**Crystals that contain oxygen compared by band gaps**

For this comparison I took 11 crystals that contain oxygen and calculated their band gaps with r2SCAN+rVV10, using the unnamed plane-wave code. No calculation lies behind the mean atomic mass. The formula fixes it.

| crystal | structure | mean atomic mass (u) | band gap (eV) |
|---|---|---|---|
| SiO2 | Imma | 20 | 6.00 |
| Li2ZrO3 | C2/c | 26 | 4.44 |
| TiO2 | Pbcn | 27 | 3.06 |
| LiGaO2 | R-3m | 27 | 4.91 |
| LiNbO3 | R-3c | 30 | 3.00 |
| GeO2 | rutile | 35 | 2.57 |
| Ga2O3 | P-3m1 | 37 | 2.98 |
| SrZrO3 | cubic perovskite | 45 | 3.91 |
| LaTiO2N | P1 | 47 | 0.63 |
| In2O3 | corundum | 56 | 1.81 |
| CeO2 | CdI2 type | 57 | 2.52 |

- If I sort the table by band gap, SiO2 comes out on top at 6.00 eV and LaTiO2N at the bottom at 0.63 eV.
- Crystals with a larger band gap mostly turn out to have a lower mean atomic mass.
- The rule does not hold for SrZrO3 compared with LiNbO3. Its band gap is larger (3.91 eV versus 3.00 eV), but its mean atomic mass is higher (45 u versus 30 u).
- I found another exception in CeO2 and LaTiO2N. Although CeO2 has the larger band gap of the two, 2.52 eV versus 0.63 eV, its mean atomic mass is higher: 57 u against 47 u for LaTiO2N.
- With a band gap of 2.57 eV for GeO2 and 2.52 eV for CeO2, the two are nearly alike in that respect. Their mean atomic masses, 35 u and 57 u, are not.